## Results for point defects in crystals that contain carbon: distance to the site's neighbours and change in volume per atom

For 8 point defects in crystals that contain carbon, the distance to the site's neighbours and change in volume per atom were calculated in VASP with r2SCAN+rVV10, and the table collects the results.

\begin{tabular}{lrrrr}
\hline
crystal & crystal structure & defect & mean distance to neighbours (Å) & change in volume (\%) \\
\hline
Sc3PbC & P4/mmm & 25\% N, −1.5\% biaxial strain in the (001) plane & 2.25 & -0.569 \\
HfC & rock salt & 12.5\% F & 2.41 & 0.456 \\
Si2GeC & Pmn2\_1 & 25\% Al & 2.03 & 1.611 \\
TiTaNb2C2 & P3m1 & 16.7\% W & 2.11 & -0.268 \\
TiSi6C7 & R3m & 5.56\% Al & 1.99 & 0.809 \\
Pb2Se2C & I-4m2 & As-doped, cell of 25 atoms & 2.78 & 3.811 \\
C & R-3m & O-doped, cell of 64 atoms & 1.48 & -0.488 \\
NbWSiC & Pmm2 & 25\% N & 2.20 & -0.754 \\
\hline
\end{tabular}

No clear relation between change in volume per atom and distance to the site's neighbours showed up in this table. For change in volume per atom, the extremes were As-doped Pb2Se2C at 3.811 % and NbWSiC with 25% N at -0.754 %.